The table lists transverse speed of sound, elastic constant C12, maximum zone-centre phonon frequency without LO shift and shear modulus for 9 crystals that contain indium, all calculated with PET-OMAD-S in UPET 0.3.1.

| crystal | structure | transverse speed of sound (km/s) | C12 (GPa) | max. phonon at Γ, no LO shift (cm⁻¹) | shear modulus (GPa) |
|---|---|---|---|---|---|
| In2PdSi2 | P-3m1 | 1.516 | 47 | 444.57 | 14.90 |
| In2CdS4 | I-4 | 1.946 | 22 | 317.98 | 16.71 |
| Ga3In2AuAs6 | P3m1 | 1.779 | 43 | 253.62 | 19.24 |
| In4As3P | I-42m | 2.232 | 44 | 304.14 | 26.88 |
| YInCu2 | Heusler | 2.162 | 72 | 190.73 | 36.76 |
| Y3Sc2InAs6 | P3m1 | 2.672 | 46 | 264.76 | 40.82 |
| InBSbN | R3m | 2.596 | 62 | 897.23 | 42.99 |
| Ba2VInO6 | P4/mmm | 3.444 | 99 | 735.47 | 78.24 |
| Lu3InN4 | I4/mmm | 3.316 | 43 | 492.91 | 124.92 |

There is a general tendency for a higher transverse speed of sound to come with a higher shear modulus. An exception is In2CdS4 against Ga3In2AuAs6. Its transverse speed of sound is higher (1.946 km/s against 1.779 km/s), yet its shear modulus is lower (16.71 GPa against 19.24 GPa).